A table of crystals that contain manganese with density of states near the Fermi level, degree of spin polarisation near the Fermi level and net spin moment per atom

The table below has 13 crystals that contain manganese in it. The columns are density of states near the Fermi level, degree of spin polarisation near the Fermi level and net spin moment per atom. None of it is measured. It all comes from r2SCAN runs in Quantum ESPRESSO. Before these runs, the structures had already been relaxed, using PBEsol.

```json
[
  {"crystal": "MnPt (P4/mmm)", "DOS within 0.2 eV of the Fermi level (states/eV per atom)": 0.231, "degree of spin polarisation (%)": 5.16, "net moment per atom (μB)": 2.27},
  {"crystal": "MnS (rock salt)", "DOS within 0.2 eV of the Fermi level (states/eV per atom)": 0.275, "degree of spin polarisation (%)": 37.41, "net moment per atom (μB)": 2.42},
  {"crystal": "MnN (rock salt)", "DOS within 0.2 eV of the Fermi level (states/eV per atom)": 0.355, "degree of spin polarisation (%)": 41.54, "net moment per atom (μB)": 1.82},
  {"crystal": "Mn3FeSi4 (R3)", "DOS within 0.2 eV of the Fermi level (states/eV per atom)": 0.367, "degree of spin polarisation (%)": 47.66, "net moment per atom (μB)": 0.93},
  {"crystal": "LaMnPO (P4/nmm)", "DOS within 0.2 eV of the Fermi level (states/eV per atom)": 0.380, "degree of spin polarisation (%)": 6.86, "net moment per atom (μB)": 0.82},
  {"crystal": "MnFeCo2 (P2/m)", "DOS within 0.2 eV of the Fermi level (states/eV per atom)": 0.428, "degree of spin polarisation (%)": 39.34, "net moment per atom (μB)": 2.45},
  {"crystal": "Mn3NiN (Pm-3m)", "DOS within 0.2 eV of the Fermi level (states/eV per atom)": 0.482, "degree of spin polarisation (%)": 2.62, "net moment per atom (μB)": 2.12},
  {"crystal": "MnCoNi2 (Pmmm)", "DOS within 0.2 eV of the Fermi level (states/eV per atom)": 0.512, "degree of spin polarisation (%)": 47.75, "net moment per atom (μB)": 1.69},
  {"crystal": "Mn3P4 (Immm)", "DOS within 0.2 eV of the Fermi level (states/eV per atom)": 0.554, "degree of spin polarisation (%)": 25.88, "net moment per atom (μB)": 1.25},
  {"crystal": "NbMnSi (P-62m)", "DOS within 0.2 eV of the Fermi level (states/eV per atom)": 0.603, "degree of spin polarisation (%)": 10.33, "net moment per atom (μB)": 0.97},
  {"crystal": "Mn3NiN (P4/mmm)", "DOS within 0.2 eV of the Fermi level (states/eV per atom)": 0.699, "degree of spin polarisation (%)": 37.43, "net moment per atom (μB)": 2.12},
  {"crystal": "LaMnSi (P4/nmm)", "DOS within 0.2 eV of the Fermi level (states/eV per atom)": 0.828, "degree of spin polarisation (%)": 20.39, "net moment per atom (μB)": 0.98},
  {"crystal": "MnFe2Si (Heusler)", "DOS within 0.2 eV of the Fermi level (states/eV per atom)": 0.948, "degree of spin polarisation (%)": 33.25, "net moment per atom (μB)": 1.58}
]
```

Sort by the net spin moment per atom and look at the degree of spin polarisation near the Fermi level. It jumps around. No clear relation. Which crystal has the highest degree of spin polarisation near the Fermi level? That's MnCoNi2, at 47.75 %. The lowest belongs to Mn3NiN (Pm-3m), at 2.62 %.